Listed here are 19 crystals that contain sulfur with their mean nearest-neighbour distances. The values were calculated with PET-MAD-S 1.6+D3(BJ), using UPET. The column of mean atomic mass is fixed by the formula of each crystal and is not a computed result.

```
crystal      structure  mean atomic mass (u)  mean nearest-neighbour distance (Å)
Bi2TeSeS          C2/m                   131                                2.908
CdHgTeS            R3m                   118                                2.622
Cd4Te2SeS         Pmm2                   102                                2.649
WMoSe3S           P3m1                    91                                2.486
ZnHgS2             R3m                    83                                2.377
ZrHfSeS3            Pm                    74                                2.565
GaInSeS           P3m1                    74                                2.495
Rb2TaNbS6        Fm-3m                    64                                2.624
Ga2SeS           P-6m2                    63                                2.394
Zn3Cd2S5           R3m                    58                                2.359
ZrSnS4            Imma                    56                                2.564
BaTiSO2         P4/mmm                    50                                2.275
ZnS             P6_3mc                    49                                2.322
ZnS             P6_222                    49                                2.361
Sc2CdS4         spinel                    47                                2.527
TiSi4Sn3S16      I-4m2                    43                                2.253
K3PS4            I-42m                    35                                2.443
VBS4               I-4                    32                                1.968
H4CSN2            Pnma                    10                                1.141
```

Crystals with a larger mean nearest-neighbour distance tend to have a higher mean atomic mass as well, although the relation is not strict. The tendency does not hold for ZrSnS4 and ZnHgS2. With a mean nearest-neighbour distance of 2.564 Å, ZrSnS4 exceeds ZnHgS2 (2.377 Å), while its mean atomic mass of 56 u is lower than the 83 u of ZnHgS2.

The mean nearest-neighbour distance is largest for Bi2TeSeS and smallest for H4CSN2, the two values being 2.908 Å and 1.141 Å. Close agreement in mean nearest-neighbour distance between WMoSe3S and K3PS4 (2.486 Å against 2.443 Å) is not matched in mean atomic mass, where the values are 91 u and 35 u.